Calculated shear modulus and density for crystals of 5 elements

The table lists shear modulus and density for 9 crystals of 5 elements, calculated with SevenNet-l3i5+D3(BJ) in SevenNet. Unlike the other columns, the mean atomic mass comes from the formula and was not calculated. Calculations like these leave open whether every crystal can be made, and a few of them exist only on paper.

| crystal | structure | shear modulus (GPa) | mean atomic mass (u) | density (g/cm³) |
|---|---|---|---|---|
| MgZnAlGa3O8 | R3m | 77 | 32.4 | 5.21 |
| Y2AlGa3In2O12 | R3 | 68 | 41.8 | 5.98 |
| RbHf2AlS4O2 | Cmmm | 43 | 63.0 | 5.12 |
| AlGa2InSbAs3 | Cm | 24 | 78.5 | 5.03 |
| Sr2Ca2BiSbO | I4mm | 21 | 86.0 | 5.17 |
| ZrHfSn2Se2S6 | P3m1 | 18 | 71.5 | 5.17 |
| Mg3Zn2CdSe3S3 | P31m | 16 | 54.1 | 3.82 |
| Al5Ga2InSb4As4 | P1 | 15 | 73.5 | 4.54 |
| Al2GaIn3Se4S2 | Cm | 12 | 70.7 | 4.52 |

Of all entries, MgZnAlGa3O8 has the highest shear modulus (77 GPa) and Al2GaIn3Se4S2 the lowest shear modulus (12 GPa). In most pairs, the crystal with the higher shear modulus also has the higher density. An exception appears with AlGa2InSbAs3 (shear modulus 24 GPa, density 5.03 g/cm³) and ZrHfSn2Se2S6 (shear modulus 18 GPa, density 5.17 g/cm³): the crystal with the higher shear modulus, AlGa2InSbAs3, has the lower density. Averaged over the 4 crystals that contain oxygen, the shear modulus is 52 GPa, against 17 GPa for the rest.